# Results for point defects in crystals that contain silicon: maximum gap near the Fermi level and change in volume per atom

The values of maximum gap near the Fermi level and change in volume per atom shown here for 9 point defects in crystals that contain silicon were obtained from calculations with r2SCANh, run in the unnamed plane-wave code.

```
crystal     crystal structure                      defect  max. gap near the Fermi level (eV)  change in volume (%)
WSi2                   P6_222  Ge-doped, cell of 27 atoms                                 0.5                  0.68
Sr3SiO                   Pnma   S-doped, cell of 40 atoms                                 1.2                  4.16
ZnCu2SiSe4             Pmn2_1                      25% Cd                                 1.6                  1.50
SiC               zinc blende   O-doped, cell of 54 atoms                                 2.0                 −0.17
Si2N2O                 Cmc2_1  Mo-doped, cell of 60 atoms                                 2.9                  1.51
Si3N4                  P6_3/m                    8.33% Nb                                 2.2                  3.88
ZnAg2SiO4                  Pc  Hg-doped, cell of 32 atoms                                 1.6                  2.35
SiO2                    I-42d                    12.5% Fe                                 2.3                  0.54
BaSi2                    Pnma                    3.12% Cl                                 1.0                  0.16
```

The maximum gap near the Fermi level ranges from 0.5 eV for Ge-doped WSi2 to 2.9 eV for Mo-doped Si2N2O. Within this set, there is no evident tendency linking maximum gap near the Fermi level with change in volume per atom.